Crystals that contain sulfur: calculated density, band gap and mean nearest-neighbour distance

For 14 crystals that contain sulfur, the density, band gap and mean nearest-neighbour distance listed here were calculated with optB88-vdW, using SIESTA 5.4.2.

| crystal | structure | density (g/cm³) | band gap (eV) | mean nearest-neighbour distance (Å) |
|---|---|---|---|---|
| Li3PS4 | I-42m | 1.894 | 2.62 | 2.23 |
| Li4SO | P4/mmm | 1.741 | 2.84 | 2.22 |
| GaS | P-6m2 | 3.793 | 1.32 | 2.38 |
| TaNbS4 | P2/m | 5.643 | 0.00 | 2.49 |
| MgZn3S4 | P-43m | 3.416 | 2.33 | 2.39 |
| SiS2 | Cc | 2.211 | 2.45 | 2.17 |
| In2CdAg2S5 | P3m1 | 4.419 | 0.00 | 2.52 |
| GeBiSbS4 | Cm | 5.124 | 0.33 | 2.69 |
| VCu3S4 | P-43m | 3.897 | 1.03 | 2.27 |
| NbS2 | CdI2 type | 4.403 | 0.00 | 2.50 |
| Li2S | antifluorite | 1.611 | 3.56 | 2.49 |
| SbS2 | C2/c | 4.212 | 0.00 | 2.61 |
| Mg5Se2S3 | R3m | 2.513 | 2.82 | 2.50 |
| NaMn2InS4 | I-42m | 3.286 | 1.40 | 2.45 |

Crystals with a higher density mostly have a smaller band gap. An exception appears with GeBiSbS4 and SbS2. Although GeBiSbS4 has the higher density (5.124 g/cm³ against 4.212 g/cm³), its band gap of 0.33 eV is larger than the 0.00 eV of SbS2.

Whether every one of these crystals can be made is not something these calculations reveal, and some exist only on paper.